Mean nearest-neighbour distance and band gap in crystals of 5 elements from calculations

For 10 crystals of 5 elements, the mean nearest-neighbour distance and band gap were calculated with PBE. The calculations were done in VASP. The table shows the results.

| crystal | mean nearest-neighbour distance (Å) | band gap (eV) |
|---|---|---|
| Zn3Hg2Te2Se2S (Cm) | 2.54 | 0.000 |
| MnFeNi2PdPt3 (Amm2) | 2.67 | 0.000 |
| CaHfTiPbO6 (I-4) | 2.11 | 2.590 |
| Ag5PS4ICl (Pm) | 2.37 | 1.200 |
| ZnCd2HgSe2S2 (P3m1) | 2.53 | 0.000 |
| Co2Ni4PtIrSi8 (Pm) | 2.32 | 0.000 |
| In5BSbAs4P (Pm) | 2.49 | 0.000 |
| Ba6Na2BiSbO12 (R-3) | 2.29 | 1.888 |
| LuYIr6B2C2 (P-6m2) | 2.37 | 0.000 |
| LaAlSnPbO6 (F-43m) | 2.11 | 3.194 |

When the mean nearest-neighbour distance is larger, the band gap is usually smaller. One exception can be seen when Ag5PS4ICl is compared with Co2Ni4PtIrSi8. Ag5PS4ICl has the larger mean nearest-neighbour distance, 2.37 Å against 2.32 Å. But its band gap is larger, 1.200 eV against 0.000 eV.